# Crystals of space group I-4m2: calculated elastic constant C11, Poisson's ratio, elastic constant C44 and Young's modulus

For 11 crystals of space group I-4m2, we calculated the elastic constant C11, Poisson's ratio, elastic constant C44 and Young's modulus with MACE-MPA-0, using MACE 0.3.16. The results are collected in the table below.

```json
[
  {"crystal": "BaFeCoAs2", "C11 (GPa)": 143.1, "Poisson's ratio": 0.328, "C44 (GPa)": 40.7, "Young's modulus (GPa)": 90},
  {"crystal": "AlGa2P3", "C11 (GPa)": 150.5, "Poisson's ratio": 0.287, "C44 (GPa)": 54.9, "Young's modulus (GPa)": 109},
  {"crystal": "In2CuBiSe2", "C11 (GPa)": 67.0, "Poisson's ratio": 0.355, "C44 (GPa)": 21.7, "Young's modulus (GPa)": 40},
  {"crystal": "MgTi2Ga", "C11 (GPa)": 116.7, "Poisson's ratio": 0.334, "C44 (GPa)": 47.6, "Young's modulus (GPa)": 94},
  {"crystal": "Si4SnC5", "C11 (GPa)": 404.9, "Poisson's ratio": 0.240, "C44 (GPa)": 157.5, "Young's modulus (GPa)": 305},
  {"crystal": "Mg3Te2S", "C11 (GPa)": 69.0, "Poisson's ratio": 0.344, "C44 (GPa)": 19.1, "Young's modulus (GPa)": 40},
  {"crystal": "NbAl2Ni", "C11 (GPa)": 186.2, "Poisson's ratio": 0.391, "C44 (GPa)": 48.2, "Young's modulus (GPa)": 96},
  {"crystal": "GaIn2SbAs2", "C11 (GPa)": 79.8, "Poisson's ratio": 0.311, "C44 (GPa)": 30.4, "Young's modulus (GPa)": 55},
  {"crystal": "Zn4CdS5", "C11 (GPa)": 112.1, "Poisson's ratio": 0.320, "C44 (GPa)": 38.6, "Young's modulus (GPa)": 72},
  {"crystal": "In5SbAs4", "C11 (GPa)": 80.8, "Poisson's ratio": 0.326, "C44 (GPa)": 28.2, "Young's modulus (GPa)": 51},
  {"crystal": "ThGaSi", "C11 (GPa)": 160.7, "Poisson's ratio": 0.267, "C44 (GPa)": 66.9, "Young's modulus (GPa)": 150}
]
```

Taking only the 3 crystals that contain indium, the mean Young's modulus comes to 49 GPa. Over all other entries it is 120 GPa. The Young's modulus and the elastic constant C44 broadly rise together: a higher Young's modulus usually goes with a higher elastic constant C44.